## Calculated change in volume per atom and distance to the site's neighbours for point defects in crystals that contain cadmium

The table below lists the change in volume per atom and distance to the site's neighbours of 9 point defects in crystals that contain cadmium. I calculated all values with MACE-MPA-0 in MACE.

```
crystal	crystal structure	defect	change in volume (%)	mean distance to neighbours (Å)
Ga2CdS4	I-4	Zn-doped, cell of 35 atoms	1.04	2.360
CdO	wurtzite	25% Ag, −1% biaxial strain in the (0001) plane	-0.20	2.212
ZnCd3Te2S2	Cmm2	Cu-doped, cell of 32 atoms	-0.28	2.489
Zn3CdO4	R3m	6.25% N	-0.43	2.008
Zn4Cd4Te5Se3	Pm	12.5% Ga	-0.77	2.724
Cd3Te2Se	P3m1	P-doped, cell of 36 atoms	-0.91	2.564
CdTe	wurtzite	25% Mn, +1.6% biaxial strain in the (0001) plane	-1.42	2.794
MgCd5Te3S3	Pm	10% Al	-1.81	2.602
CdHg3Te4	P-43m	12.5% As	-3.50	2.644
```

Zn-doped Ga2CdS4 has the largest change in volume per atom here (1.04 %), while CdHg3Te4 with 12.5% As sits at the other end with -3.50 %. The change in volume per atom and the distance to the site's neighbours largely move against each other: the larger the one, the smaller the other, as a rule. Zn-doped Ga2CdS4 and Zn3CdO4 with 6.25% N break the pattern. With 1.04 %, Zn-doped Ga2CdS4 has the larger change in volume per atom (against -0.43 % for Zn3CdO4 with 6.25% N), while its distance to the site's neighbours of 2.360 Å is larger than the 2.008 Å of Zn3CdO4 with 6.25% N. The 6 crystals that contain tellurium have a mean change in volume per atom of -1.45 %, the others one of 0.14 %.